This table gives calculated values, not measured ones: the lattice parameter a, maximum zone-centre phonon frequency without LO shift and density of 9 crystals with the rock-salt structure, obtained with PET-MAD-S 1.6 in UPET.

```
crystal  a (Å)  max. phonon at Γ, no LO shift (cm⁻¹)  density (g/cm³)
GaBi     5.931                                  96.7             8.87
InS      5.637                                 103.2             5.45
GaSb     5.739                                 104.6             6.73
LuTe     6.010                                 141.0             9.26
LaTe     6.450                                 143.6             6.60
CaTe     6.386                                 156.8             4.28
KF       5.321                                 202.7             2.56
ScSe     5.454                                 249.4             5.07
TiC      4.345                                 468.3             4.85
```

Crystals with a higher maximum zone-centre phonon frequency without LO shift mostly have a lower density. The tendency does not hold between LuTe and InS: the maximum zone-centre phonon frequency without LO shift is 141.0 cm⁻¹ for LuTe and 103.2 cm⁻¹ for InS, but the density is 9.26 g/cm³ for LuTe and 5.45 g/cm³ for InS, so LuTe has the higher density.

Likewise, ScSe reaches a higher maximum zone-centre phonon frequency without LO shift than CaTe, 249.4 cm⁻¹ compared with 156.8 cm⁻¹, while its density is higher, with 5.07 g/cm³ for ScSe and 4.28 g/cm³ for CaTe. The maximum zone-centre phonon frequency without LO shift ranges from 96.7 cm⁻¹ for GaBi to 468.3 cm⁻¹ for TiC.